### Computed band gap, ionisation energy and electron affinity for films with (110) faces

We calculated the band gap, ionisation energy and electron affinity of 9 films with (110) faces with LDA in GPAW and list the results below. Structural relaxation preceded these calculations and used r2SCAN.

```
crystal       crystal structure              film  band gap (eV)  ionisation energy (eV)  electron affinity (eV)
SnC(110)            zinc blende   7.2 Å, H-capped           2.11                     4.7                   2.618
C(110)                  diamond   3.8 Å, H-capped           2.79                     4.1                   1.267
HgTe(110)           zinc blende            13.8 Å           0.33                     5.1                   4.780
RbBr(110)             rock salt             7.4 Å           3.36                     5.5                   2.131
InSb(110)           zinc blende             7.0 Å           0.26                     4.7                   4.449
SiGe(110)           zinc blende  21.8 Å, H-capped           0.76                     4.4                   3.607
TiCoBi(110)        half-Heusler            10.5 Å           0.21                     4.5                   4.248
SrCaTe2(110)             P4/mmm            16.2 Å           1.68                     4.7                   3.067
ZnS(110)            zinc blende             5.7 Å           2.30                     6.2                   3.906
```

The smallest band gap, 0.21 eV, belongs to TiCoBi(110), and the largest, 3.36 eV, to RbBr(110). Ordered by band gap, the crystals fall roughly into the reverse order of electron affinity. One departure from this trend concerns HgTe(110) and TiCoBi(110). Although the band gap of HgTe(110) is larger (0.33 eV versus 0.21 eV), its electron affinity is larger (4.780 eV versus 4.248 eV). ZnS(110) and SrCaTe2(110) also break the trend: the band gap of ZnS(110) is larger, at 2.30 eV compared with 1.68 eV, yet its electron affinity is larger, at 3.906 eV compared with 3.067 eV.